# Crystals that contain tantalum, with calculated volume per atom and density

The table listed the volume per atom and density of 8 crystals that contain tantalum, calculated with HISS in the unnamed code. The mean atomic mass came from the formula alone and needed no calculation.

```
crystal              volume per atom (Å³)  mean atomic mass (u)  density (g/cm³)
TaNbSi (Fmmm)                        15.9                100.65           10.481
TaN (NiAs type)                      10.4                 97.48           15.559
Ta3VC4 (Pm-3m)                       10.4                 80.23           12.766
TaNbN2 (Pbcm)                        10.4                 75.47           12.059
TaNbCN (R3m)                         10.8                 74.97           11.551
Ti6Ta (I4/mmm)                       17.4                 66.88            6.364
Ta2O5 (Cmmm)                         13.6                 63.13            7.714
Ti2TaNbAl4 (I4/mmm)                  16.2                 59.69            6.104
```

The crystals with the larger volume per atom generally had the lower density. Not every crystal followed this tendency. TaNbSi, with a volume per atom of 15.9 Å³, had a larger volume per atom than Ta2O5 (13.6 Å³), yet its density of 10.481 g/cm³ was higher than the 7.714 g/cm³ of Ta2O5. TaNbSi was the denser of the two even though its volume per atom was larger than that of Ta2O5. The reason was that its atoms were heavier on average, 100.65 u against 63.13 u. Taken separately, the 3 crystals that contain nitrogen averaged 10.5 Å³ in volume per atom, while the others averaged 14.7 Å³.